# Elastic constant C11, elastic constant C12, elastic constant C33 and transverse speed of sound across a set of crystals of three elements

Calculated values of elastic constant C11, elastic constant C12, elastic constant C33 and transverse speed of sound for 10 crystals of three elements are collected in the table. The calculations used PET-OMat-S in UPET 0.3.1.

| crystal | structure | C11 (GPa) | C12 (GPa) | C33 (GPa) | transverse speed of sound (km/s) |
|---|---|---|---|---|---|
| NbRuN | P4/nmm | 457.9 | 264.4 | 434.1 | 3.986 |
| CoNiB2 | P4/mmm | 336.2 | 260.9 | 345.2 | 2.651 |
| V2Ni9W | R3m | 348.2 | 166.9 | 356.2 | 2.942 |
| NiAs2O6 | P-31m | 341.9 | 139.2 | 187.0 | 3.746 |
| Nb2Cu3Ag | R-3m | 211.5 | 121.5 | 224.8 | 2.425 |
| YNbN2 | P6_3/mmc | 408.0 | 112.9 | 426.8 | 4.644 |
| Sc2Fe17C3 | R-3m | 224.9 | 89.4 | 249.2 | 3.129 |
| Cu2PbS2 | I4/mmm | 106.2 | 49.1 | 99.4 | 1.183 |
| BaGa2B2 | I4/mmm | 139.3 | 38.0 | 66.9 | 2.687 |
| Mg2TeS | R3m | 65.8 | 32.9 | 71.8 | 2.110 |

The elastic constant C33 and the elastic constant C11 tend to rise together: a crystal whose elastic constant C33 is higher usually has a higher elastic constant C11. Sc2Fe17C3 runs against this: its elastic constant C33 is higher than that of NiAs2O6 (249.2 GPa against 187.0 GPa), yet its elastic constant C11, 224.9 GPa, is lower than the 341.9 GPa of NiAs2O6. With 434.1 GPa, NbRuN has the highest elastic constant C33 in the table, while BaGa2B2 has the lowest, 66.9 GPa.